**Calculated outward shift of the neighbours and gap between filled and empty levels of carbon vacancies**

For 9 carbon vacancies, the outward shift of the neighbours and gap between filled and empty levels were calculated with PBEsol in VASP 6.6.1, and the results are collected in the following table.

| crystal | crystal structure | defect | mean outward shift of neighbours (Å) | gap between filled and empty levels (eV) |
|---|---|---|---|---|
| ScAl3C3 | P6_3/mmc | C vacancy (5-fold site), cell of 41 atoms | 0.0 | 0.00 |
| Y3TlC | Pm-3m | C vacancy, cell of 39 atoms | 0.1 | 0.00 |
| Si3Sn2C5 | R3m | C vacancy (site 4 of 5), cell of 29 atoms | 0.0 | 0.00 |
| Sc2CS | R3m | C vacancy, cell of 27 atoms | 0.1 | 0.00 |
| Si5GeC6 | P3m1 | C vacancy (site 4 of 6), cell of 47 atoms | 0.0 | 0.05 |
| SiSnC2 | P3m1 | C vacancy (next to 4 Si), cell of 31 atoms | 0.1 | 0.07 |
| Cs2PtC2 | P-3m1 | C vacancy, cell of 29 atoms | -0.2 | 0.43 |
| CdCO3 | R-3c | C vacancy, cell of 29 atoms | -0.5 | 1.53 |
| CaH2CClO3 | C2/m | C vacancy, cell of 31 atoms | -0.6 | 2.42 |

A tendency is seen for the gap between filled and empty levels to decrease as the outward shift of the neighbours increases: crystals with a larger outward shift of the neighbours mostly show a smaller gap between filled and empty levels. The tendency does not hold for the C vacancy in SiSnC2 and the C vacancy in ScAl3C3. Here the C vacancy in SiSnC2 has the larger outward shift of the neighbours (0.1 Å, against 0.0 Å for the C vacancy in ScAl3C3), but its gap between filled and empty levels, 0.07 eV, is larger than the 0.00 eV found for the C vacancy in ScAl3C3.